## Crystals of four elements compared by band gaps

For 10 crystals of four elements, the band gaps were calculated with PBEsol+U, using VASP. The results are collected in the table that follows. Relaxation of the crystal structures preceded these calculations and was carried out with r2SCAN. Mean atomic masses follow from the chemical formulas and are therefore not computed quantities.

\begin{tabular}{lrrr}
\hline
crystal & structure & band gap (eV) & mean atomic mass (u) \\
\hline
Na4WMoO8 & F-43m & 4.8 & 36 \\
Sr2TiSnO6 & Fm-3m & 3.4 & 44 \\
ZrTi2Pb3O9 & Pmm2 & 2.4 & 64 \\
VCuBr2F & P2/m & 0.9 & 59 \\
SrCaZn4P4 & C2/m & 0.8 & 51 \\
MnPbSbF & P4/nmm & 0.2 & 101 \\
TaV2MoO6 & R3 & 0.0 & 47 \\
NbVCO & R3m & 0.0 & 43 \\
ZnAu2GeTe4 & I-4 & 0.0 & 130 \\
Sr2TiNbO6 & P4/mmm & 0.0 & 41 \\
\hline
\end{tabular}

In this table, the mean atomic mass and the band gap show no clear relation to each other. These calculations do not reveal whether each crystal can be made in practice. Some of the structures considered here are purely hypothetical.